# Defect formation energy and outward shift of the neighbours computed for point defects in crystals that contain tellurium

The table lists defect formation energy and outward shift of the neighbours for 7 point defects in crystals that contain tellurium, calculated with rev-vdW-DF2 in VASP.

<table>
<tr><th>crystal</th><th>crystal structure</th><th>defect</th><th>defect formation energy (eV)</th><th>mean outward shift of neighbours (Å)</th></tr>
<tr><td>WTe2</td><td>P6_3/mmc</td><td>W-on-Te antisite, +2.4% biaxial strain in the (0001) plane, cell of 24 atoms</td><td>4.40</td><td>-0.293</td></tr>
<tr><td>WMo3Te6Se2</td><td>P3m1</td><td>Mo vacancy (site 1 of 3), cell of 35 atoms</td><td>3.26</td><td>-0.088</td></tr>
<tr><td>GeBi2Te4</td><td>R-3m</td><td>Ge-on-Te antisite (3-fold site), cell of 28 atoms</td><td>1.54</td><td>-0.250</td></tr>
<tr><td>GeSb2Te4</td><td>R3m</td><td>Ge vacancy, cell of 27 atoms</td><td>1.04</td><td>-0.030</td></tr>
<tr><td>NbWTeS3</td><td>P3m1</td><td>W-on-Nb antisite, +0.8% biaxial strain in the (0001) plane, cell of 24 atoms</td><td>0.83</td><td>-0.040</td></tr>
<tr><td>Pd2TeSe3</td><td>Pc</td><td>Pd vacancy (next to 4 Se and 2 Te), cell of 23 atoms</td><td>0.79</td><td>-0.024</td></tr>
<tr><td>TaMoTe2Se2</td><td>P-6m2</td><td>Mo-on-Ta antisite, cell of 24 atoms</td><td>-0.16</td><td>-0.056</td></tr>
</table>

Crystals with a larger outward shift of the neighbours mostly have a lower defect formation energy. Counterexample: the Ge vacancy in GeSb2Te4, outward shift of the neighbours -0.030 Å, defect formation energy 1.04 eV, against the Mo-on-Ta antisite in TaMoTe2Se2, outward shift of the neighbours -0.056 Å, defect formation energy -0.16 eV. The outward shift of the neighbours is larger for the Ge vacancy in GeSb2Te4, the defect formation energy higher.

These are neutral defects, and their energies use the pure elements as the source and sink of atoms.